**Density, formation energy and maximum zone-centre phonon frequency without LO shift of crystals of space group Amm2**

The numbers below are calculated, not measured. They give density, formation energy and maximum zone-centre phonon frequency without LO shift for 16 crystals of space group Amm2, from SevenNet-l3i5 runs in SevenNet 0.13.0. I didn't calculate the mean atomic mass. It's taken from the formula of each crystal.

```
crystal     density (g/cm³)  formation energy (eV/atom)  mean atomic mass (u)  max. phonon at Γ, no LO shift (cm⁻¹)
GdY5                  5.057                      0.0019                100.30                                   109
Y2V2AlSb              5.385                     −0.2941                 71.41                                   324
Li4Fe3MoP4            4.050                     −0.6312                 34.60                                   419
Zr2HfSiN2             6.782                     −1.0275                 69.51                                   545
GeSnO3                5.655                     −1.2113                 47.87                                   631
KScPb2O6              6.198                     −1.4411                 59.44                                   589
CsHf2AlS5O            4.839                     −1.5309                 69.32                                   577
MgCdS2O8              3.632                     −1.6126                 27.40                                  1151
KLuSn2O6              6.635                     −2.0284                 54.75                                   705
TaAlPb2O6             9.475                     −2.1975                 71.83                                   703
HfTiSn2O6             6.647                     −2.3920                 55.98                                   660
ZrHfPb2O6             8.693                     −2.4988                 78.01                                   691
Hf2SnPbO6             8.881                     −2.5455                 77.89                                   682
Ba2SrTi3O9            5.475                     −3.1071                 43.32                                   748
Sr2ScTaO6             6.018                     −3.1396                 49.71                                   769
La3AlO6               6.025                     −3.2611                 53.97                                   552
```

Of all these crystals, MgCdS2O8 has the highest maximum zone-centre phonon frequency without LO shift and GdY5 the lowest. The values are 1151 cm⁻¹ and 109 cm⁻¹. If you sort by maximum zone-centre phonon frequency without LO shift, the formation energy mostly drops as you go. A higher maximum zone-centre phonon frequency without LO shift tends to mean a lower formation energy.

La3AlO6 and MgCdS2O8 are a counterexample. With 1151 cm⁻¹ against 552 cm⁻¹, MgCdS2O8 has the higher maximum zone-centre phonon frequency without LO shift. But its formation energy is higher: −1.6126 eV/atom, against −3.2611 eV/atom for La3AlO6. Zr2HfSiN2 and La3AlO6 are close in maximum zone-centre phonon frequency without LO shift (545 cm⁻¹, 552 cm⁻¹) but not in formation energy (−1.0275 eV/atom, −3.2611 eV/atom). Of these crystals, 12 contain oxygen. Their mean maximum zone-centre phonon frequency without LO shift is 705 cm⁻¹, against 349 cm⁻¹ for the rest.